# Crystals that contain magnesium: calculated minimum optical phonon frequency, minimum direct gap, mean nearest-neighbour distance and effective electron mass

We calculated the minimum optical phonon frequency, minimum direct gap, mean nearest-neighbour distance and effective electron mass for 11 crystals that contain magnesium and collected the results in the table below. The method was r2SCAN, and the program was the unnamed code.

```
crystal       structure  min. optical phonon at Γ (cm⁻¹)  minimum direct gap (eV)  mean nearest-neighbour distance (Å)  electron mass (mₑ)
Mg2ZnC3N6          C2/m                            134.8                      3.7                               1.4650                0.95
Mg2AsN3          Cmc2_1                            189.9                      3.4                               1.8747                0.29
MgZn4O5           I-4m2                             89.5                      1.6                               1.9695                0.23
MgGePN             P3m1                            144.4                      2.4                               2.0159                0.32
MgGaInO4           Imma                             97.7                      2.9                               2.0212                0.29
BaSr2MgSn2O8      P-3m1                           -136.9                      2.9                               2.0694                0.40
La2MgHfO6           R-3                            -43.2                      5.0                               2.1308                2.56
MgZn5Se6           Pmm2                             44.0                      2.0                               2.4619                0.14
Mg3Zn2S5         I4/mmm                             24.4                      1.9                               2.5580                0.61
MgHgTe2            P3m1                             27.6                      0.6                               2.8151                0.07
MgPb2SeS2         P-3m1                             47.1                      1.2                               2.8588                0.29
```

When we sorted the crystals by effective electron mass, the minimum direct gap mostly rose along with it: where the effective electron mass was larger, the minimum direct gap was usually larger too. The trend did not hold for every pair. Mg3Zn2S5 had the larger effective electron mass (0.61 mₑ against 0.29 mₑ), yet its minimum direct gap (1.9 eV) was smaller than that of Mg2AsN3 (3.4 eV).

We listed imaginary frequencies as negative numbers in this table. Wherever one appeared, the structure was not stable in the form we had computed.